Table of shear modulus, elastic constant C13, density and Poisson's ratio for crystals that contain palladium

For 11 crystals that contain palladium we computed the shear modulus, elastic constant C13, density and Poisson's ratio with PET-MAD-S 1.6 in UPET, and the results are collected in the table.

```json
[
  {"crystal": "AgPdSnSb (P3m1)", "shear modulus (GPa)": 12.79, "C13 (GPa)": 52.87, "density (g/cm³)": 8.5, "Poisson's ratio": 0.42},
  {"crystal": "AuPdSnSb (P3m1)", "shear modulus (GPa)": 16.11, "C13 (GPa)": 61.63, "density (g/cm³)": 10.3, "Poisson's ratio": 0.40},
  {"crystal": "Pd6Si2Ge (P-6)", "shear modulus (GPa)": 41.57, "C13 (GPa)": 149.96, "density (g/cm³)": 9.8, "Poisson's ratio": 0.38},
  {"crystal": "CuPdSn2 (R3)", "shear modulus (GPa)": 24.03, "C13 (GPa)": 63.53, "density (g/cm³)": 8.7, "Poisson's ratio": 0.38},
  {"crystal": "PdIrGe (P4/nmm)", "shear modulus (GPa)": 45.17, "C13 (GPa)": 149.95, "density (g/cm³)": 13.1, "Poisson's ratio": 0.38},
  {"crystal": "InAuPd2Sn (P3m1)", "shear modulus (GPa)": 28.73, "C13 (GPa)": 69.86, "density (g/cm³)": 11.0, "Poisson's ratio": 0.38},
  {"crystal": "PdPtPbSb (P3m1)", "shear modulus (GPa)": 28.43, "C13 (GPa)": 72.90, "density (g/cm³)": 12.2, "Poisson's ratio": 0.37},
  {"crystal": "V3Pd2 (I4/mmm)", "shear modulus (GPa)": 54.10, "C13 (GPa)": 140.35, "density (g/cm³)": 8.7, "Poisson's ratio": 0.35},
  {"crystal": "CuPdSnSb (P3m1)", "shear modulus (GPa)": 31.45, "C13 (GPa)": 62.30, "density (g/cm³)": 8.7, "Poisson's ratio": 0.34},
  {"crystal": "Al3Pd4Pb (R3)", "shear modulus (GPa)": 46.51, "C13 (GPa)": 94.43, "density (g/cm³)": 9.3, "Poisson's ratio": 0.34},
  {"crystal": "Al3GaPd4 (R3)", "shear modulus (GPa)": 62.93, "C13 (GPa)": 98.36, "density (g/cm³)": 8.3, "Poisson's ratio": 0.30}
]
```

Most crystals with a higher shear modulus also show a higher elastic constant C13, but this holds as a tendency rather than a rule. The tendency does not hold for Al3GaPd4 and Pd6Si2Ge. The shear modulus of Al3GaPd4 is higher, 62.93 GPa compared with 41.57 GPa, but its elastic constant C13, 98.36 GPa, is lower than that of Pd6Si2Ge, 149.96 GPa. The elastic constant C13 spans the range from 52.87 GPa for AgPdSnSb to 149.96 GPa for Pd6Si2Ge. In CuPdSnSb 62.30 GPa, AgPdSnSb 52.87 GPa, AuPdSnSb 61.63 GPa a single element steps down its group while the rest stays the same. The elastic constant C13 does not follow a single direction along this series. Of the crystals in the table, 5 contain tin. Their mean elastic constant C13 is 62.04 GPa, while the others have a mean of 117.66 GPa.